The following density and lattice parameter c of 11 crystals of space group Pca2_1 were calculated with MACE 0.3.16 at the MACE-MPA-0 level. The formula alone fixes the mean atomic mass, so this column is not a computed result.

| crystal | mean atomic mass (u) | density (g/cm³) | c (Å) |
|---|---|---|---|
| TiS2 | 37.3 | 3.609 | 5.77 |
| LiGeNO | 27.4 | 4.005 | 5.04 |
| ZrS2 | 51.8 | 4.262 | 6.18 |
| GaInP2 | 61.6 | 4.326 | 6.61 |
| GaAlN2 | 31.2 | 4.631 | 5.15 |
| LiSnNO | 38.9 | 4.787 | 5.44 |
| ZrO2 | 41.1 | 5.771 | 5.17 |
| ZrSe2 | 83.1 | 5.891 | 6.45 |
| HfS2 | 80.9 | 6.772 | 6.13 |
| IrSbTe | 147.2 | 10.796 | 6.48 |
| WMoC | 97.3 | 12.846 | 5.23 |

Among these crystals, the largest lattice parameter c belongs to GaInP2 and the smallest lattice parameter c to LiGeNO. As a rule, though not strictly, mean atomic masses and lattice parameters c rise together in this table. The tendency does not hold for WMoC and ZrS2. With a higher mean atomic mass (97.3 u against 51.8 u), WMoC still has a smaller lattice parameter c (5.23 Å against 6.18 Å). The mean lattice parameter c is 5.21 Å for the 3 crystals that contain nitrogen and 6.00 Å for all others. The lattice parameter c does not change in one direction through TiS2 5.77 Å, ZrS2 6.18 Å, HfS2 6.13 Å, although only a single element descends its group.